Results for films with (11-20) faces, ionisation energy, minimum direct gap and electron affinity

What follows is a table of ionisation energy, minimum direct gap and electron affinity for 12 films with (11-20) faces, computed with optB88-vdW in CP2K. All calculations start from structures already relaxed with PBE.

| crystal | crystal structure | film | ionisation energy (eV) | minimum direct gap (eV) | electron affinity (eV) |
|---|---|---|---|---|---|
| NaYS2(11-20) | R-3m | 4.0 Å | 5.920 | 3.054 | 2.897 |
| Cd2TeSe(11-20) | P3m1 | 4.5 Å | 5.859 | 2.155 | 3.704 |
| Ga2PN(11-20) | P3m1 | 3.6 Å | 5.657 | 2.261 | 3.396 |
| Al3As2P(11-20) | P3m1 | 6.0 Å | 5.621 | 0.522 | 5.191 |
| Cu3AuSO(11-20) | R3m | 6.6 Å | 5.484 | 1.026 | 4.502 |
| SiGe3(11-20) | P3m1 | 6.0 Å, H-capped | 5.281 | 2.272 | 3.314 |
| Al3Ga2SbAs4(11-20) | R3m | 8.2 Å | 5.204 | 1.380 | 4.156 |
| Ge2SnTeSe2(11-20) | P3m1 | 6.2 Å | 5.102 | 0.979 | 4.412 |
| B2PN(11-20) | P3m1 | 8.7 Å | 4.988 | 1.197 | 3.966 |
| Ge4SnC(11-20) | P3m1 | 7.8 Å | 4.557 | 0.234 | 4.386 |
| HfAlN2F(11-20) | P-6m2 | 11.6 Å | 4.274 | 0.521 | 3.752 |
| Sc3InN4(11-20) | R-3m | 8.1 Å | 4.055 | 0.614 | 3.512 |

Of all entries, NaYS2(11-20) shows the largest minimum direct gap, 3.054 eV, and Ge4SnC(11-20) the smallest, 0.234 eV. In general, a higher ionisation energy comes with a larger minimum direct gap in this table. An exception shows up with Al3As2P(11-20), whose ionisation energy of 5.621 eV is higher than that of B2PN(11-20) (4.988 eV). Its minimum direct gap, 0.522 eV, is nonetheless smaller than the 1.197 eV of B2PN(11-20). Take Ga2PN(11-20) and Al3As2P(11-20): almost equal in ionisation energy, at 5.657 eV and 5.621 eV, but clearly apart in minimum direct gap, at 2.261 eV and 0.522 eV.